### Elastic constant C11, elastic constant C12, elastic constant C44 and mean nearest-neighbour distance for a set of crystals of space group Pm-3m

This table lists the elastic constant C11, elastic constant C12, elastic constant C44 and mean nearest-neighbour distance of 16 crystals of space group Pm-3m. All values were calculated with MACE-MPA-0 in MACE 0.3.16.

| crystal | C11 (GPa) | C12 (GPa) | C44 (GPa) | mean nearest-neighbour distance (Å) |
|---|---|---|---|---|
| GdNi3B | 240.32 | 78 | 6 | 2.186 |
| Mg3InB | 117.76 | 25 | 11 | 2.488 |
| Ba3PN | 72.57 | 19 | 17 | 2.916 |
| Ba3GeO | 78.58 | 22 | 19 | 2.922 |
| S | 78.09 | 108 | 20 | 2.586 |
| ScSn3As4 | 160.70 | 29 | 22 | 2.858 |
| Sr3SnO | 87.50 | 26 | 42 | 2.794 |
| CeB6 | 392.92 | 82 | 54 | 1.833 |
| Cr3InN | 203.22 | 81 | 71 | 2.128 |
| AlCo3C | 419.01 | 116 | 75 | 2.013 |
| LaB6 | 417.91 | 94 | 77 | 1.871 |
| ZnCo3N | 351.18 | 153 | 83 | 2.020 |
| Hf3InN4 | 444.25 | 174 | 88 | 2.286 |
| Sc3TlN | 175.71 | 64 | 98 | 2.429 |
| TiIn3N4 | 254.59 | 131 | 98 | 2.315 |
| Hf3WC4 | 643.72 | 150 | 196 | 2.283 |

As a rule, the mean nearest-neighbour distance is smaller where the elastic constant C11 is higher. This is a tendency, not a strict law. Hf3InN4 and ZnCo3N go against this tendency. Hf3InN4 has the higher elastic constant C11 of the two (444.25 GPa against 351.18 GPa), yet its mean nearest-neighbour distance (2.286 Å) is larger than that of ZnCo3N (2.020 Å). The mean nearest-neighbour distance ranges from 1.833 Å for CeB6 to 2.922 Å for Ba3GeO.